# Calculated electron affinity, net spin moment per atom and ionisation energy across single layers

The table lists the electron affinity, net spin moment per atom and ionisation energy of 12 single layers, which we calculate with PBEsol in Quantum ESPRESSO 7.5.

| crystal | electron affinity (eV) | net moment per atom (μB) | ionisation energy (eV) |
|---|---|---|---|
| NiI2O8 | 7.15 | 0.18 | 7.809 |
| NiPO3 | 6.27 | 0.40 | 7.113 |
| MnPO3 | 5.28 | 1.00 | 6.554 |
| CrFeBr6 | 6.05 | 1.00 | 6.336 |
| CrBr3 | 4.59 | 0.75 | 6.138 |
| V2NiO6 | 5.35 | 0.22 | 6.073 |
| MnCdBr4 | 4.38 | 0.83 | 5.988 |
| CrSBr | 5.28 | 1.00 | 5.709 |
| CrPS4 | 5.00 | 0.50 | 5.643 |
| VI3 | 5.14 | 0.50 | 5.219 |
| IrMoSe4 | 4.40 | 0.17 | 4.605 |
| CrIO | 4.45 | 1.00 | 4.566 |

Sorting by the electron affinity leaves the net spin moment per atom without any clear pattern. The 3 crystals that contain nickel have a mean net spin moment per atom of 0.27 μB, the others one of 0.75 μB. An electron affinity of 4.40 eV for IrMoSe4 and 4.45 eV for CrIO puts the two close together, but the net spin moment per atom sets them apart: 0.17 μB against 1.00 μB.